### Calculated volumes per atom of crystals of space group Pm-3n

The table lists volumes per atom for 16 crystals of space group Pm-3n, calculated with PBE in VASP 6.6.1. Mean atomic masses come from the chemical formulas, not from the calculations.

\begin{tabular}{lrr}
\hline
crystal & volume per atom (Å³) & mean atomic mass (u) \\
\hline
Hg & 31.79 & 200.59 \\
Cd & 23.33 & 112.41 \\
RbP3 & 22.00 & 44.60 \\
CdCl3 & 21.30 & 54.69 \\
NaCl3 & 21.11 & 32.34 \\
Sc3W & 21.08 & 79.68 \\
Cl & 20.98 & 35.45 \\
ReCl3 & 18.36 & 73.14 \\
CsBe3S3 & 17.21 & 36.59 \\
Si3Ge & 16.23 & 39.22 \\
Ge3N & 16.23 & 57.97 \\
ScOs3 & 15.83 & 153.91 \\
V3Si & 12.99 & 45.23 \\
Be3Cl & 12.12 & 15.62 \\
Cu3H & 11.15 & 47.91 \\
HfO3 & 8.74 & 56.62 \\
\hline
\end{tabular}

The largest volume per atom belongs to Hg, at 31.79 Å³, and the smallest volume per atom to HfO3, at 8.74 Å³. The table shows no clear relation between volume per atom and mean atomic mass.